# Outward shift of the neighbours and maximum gap near the Fermi level of point defects in crystals that contain selenium

Below are 11 point defects in crystals that contain selenium, each with its outward shift of the neighbours and maximum gap near the Fermi level as calculated with rev-vdW-DF2 in VASP.

| crystal | crystal structure | defect | mean outward shift of neighbours (Å) | max. gap near the Fermi level (eV) |
|---|---|---|---|---|
| MoSe2 | P6_3/mmc | Mo-on-Se antisite, +3.6% biaxial strain in the (0001) plane, cell of 24 atoms | -0.08 | 0.249 |
| WMo3Se8 | Pmm2 | Se vacancy (site 1 of 4), cell of 23 atoms | -0.05 | 0.270 |
| ZrSnSeS3 | P3m1 | S-on-Sn antisite, cell of 24 atoms | -0.03 | 0.311 |
| PtSnSe2S2 | P3m1 | S-on-Sn antisite, cell of 24 atoms | -0.10 | 0.438 |
| Ge4TeSe2S | Pm | Te-on-S antisite, cell of 32 atoms | 0.25 | 0.443 |
| W2TeSe2S | P3m1 | Se vacancy (site 1 of 2), cell of 23 atoms | -0.12 | 0.477 |
| Ge3SnSe4 | Pm | Se vacancy (site 4 of 4), cell of 31 atoms | -0.44 | 0.481 |
| Sb4Te2Se3S | Cm | Sb vacancy (site 3 of 4), cell of 29 atoms | 0.08 | 0.514 |
| W2Mo2TeSe7 | Pm | Se vacancy (site 6 of 7), cell of 23 atoms | -0.06 | 0.539 |
| AlSe | C2/m | Al vacancy, cell of 35 atoms | -0.42 | 0.998 |
| Ge2SeS | Pmn2_1 | Se-on-S antisite, +2.4% biaxial strain in the (010) plane, cell of 32 atoms | 0.09 | 1.094 |

The outward shift of the neighbours ranges from -0.44 Å for the Se vacancy in Ge3SnSe4 up to 0.25 Å for the Te-on-S antisite in Ge4TeSe2S. The outward shift of the neighbours and the maximum gap near the Fermi level vary here without any clear connection.